Crystals of space group I4_1md: elastic constant C33, lattice parameter a and density

We calculated the elastic constant C33, lattice parameter a and density of 6 crystals of space group I4_1md with PBE, using CP2K. The results are shown in the table below.

```
crystal	C33 (GPa)	a (Å)	density (g/cm³)
TaGe	197.04	3.48	11.573
TaAs	235.72	3.46	12.065
WAs	246.85	3.38	13.003
NbP	260.55	3.35	6.372
TaP	294.75	3.33	11.118
WP	329.58	3.23	12.202
```

The elastic constant C33 spans a range from 197.04 GPa for TaGe up to 329.58 GPa for WP. These are the lowest and highest values in the table. Here the order by lattice parameter a is the exact reverse of the order by elastic constant C33, without a single exception. We can split the table into two groups. The 3 crystals that contain phosphorus have an average elastic constant C33 of 294.96 GPa, and the other crystals average 226.54 GPa.